Films that contain oxygen: calculated electron affinity, band gap and ionisation energy

For 8 films that contain oxygen, the following table gives the electron affinity, band gap and ionisation energy. These values come from calculations with PBE0, carried out in the unnamed plane-wave code. It should be kept in mind that the geometries come from a prior relaxation with r2SCAN.

| crystal | crystal structure | film | electron affinity (eV) | band gap (eV) | ionisation energy (eV) |
|---|---|---|---|---|---|
| YPO4(110) | I4_1/amd | 7.3 Å | 1.82 | 7.03 | 8.849 |
| NbAlO4(010) | Pbcn | 11.3 Å | 3.27 | 5.02 | 8.295 |
| CdSnO3(11-20) | R-3 | 5.5 Å | 4.46 | 3.47 | 7.925 |
| Sr2GaSbO6(100) | I4/m | 11.0 Å | 4.09 | 3.32 | 7.413 |
| SrBiClO2(100) | Cmcm | 11.4 Å | 3.63 | 3.58 | 7.209 |
| Zn2SiO4(010) | Pbam | 14.0 Å | 2.40 | 4.57 | 6.968 |
| ZrSO(101) | P4/nmm | 9.3 Å | 3.43 | 2.97 | 6.402 |
| KSbO3(10-11) | R-3 | 18.2 Å | 1.26 | 5.04 | 6.299 |

The band gap ranges from 2.97 eV for ZrSO(101) up to 7.03 eV for YPO4(110), so these two crystals mark the smallest and the largest band gap in the table. Crystals with a larger electron affinity tend to have a smaller band gap, although this is a tendency rather than a strict rule. A counterexample is provided by CdSnO3(11-20), whose electron affinity of 4.46 eV is larger than the 3.43 eV of ZrSO(101), while its band gap (3.47 eV) is nevertheless larger than the 2.97 eV of ZrSO(101).